Table of surface energy and mean nearest-neighbour distance for films that contain oxygen

This table holds calculated values of the surface energy and mean nearest-neighbour distance for 15 films that contain oxygen. The calculations were done in VASP at the PBE level.

```
crystal          crystal structure    film  surface energy (J/m²)  mean nearest-neighbour distance (Å)
BeO(100)                  P4_2/mnm   9.3 Å                   0.80                                1.583
MgSiO3(001)                   C2/m  11.1 Å                   1.46                                1.704
NbVO4(100)                    Imm2   4.0 Å                   0.38                                1.843
LiNiIO6(11-20)                P312   9.9 Å                   1.22                                1.877
HfGeO4(100)                  I-4m2   3.9 Å                   0.72                                1.878
CoPdO2(11-20)                 R-3m   4.3 Å                   1.44                                1.879
IrO2(001)                   rutile   6.4 Å                   2.18                                1.925
YNbO4(010)                    C2/c  11.1 Å                   1.00                                1.938
HfO2(100)                 I4_1/amd   6.0 Å                   1.03                                1.989
MgO(10-10)                P6_3/mmc  15.2 Å                   1.07                                2.013
ZrHf3O8(010)                  Immm   3.4 Å                   1.97                                2.049
Sr2CuO4(001)                I4/mmm  18.6 Å                   0.51                                2.117
BaHfO2(11-20)                  R3m   7.4 Å                   0.02                                2.123
In2O3(010)                    Pbcn   8.4 Å                   1.23                                2.130
Na2La2Sb2O(100)               Imm2  11.7 Å                   0.55                                2.702
```

The surface energy ranges from 0.02 J/m² for BaHfO2(11-20) up to 2.18 J/m² for IrO2(001). For this set of crystals, the surface energy and the mean nearest-neighbour distance vary without any clear link between them.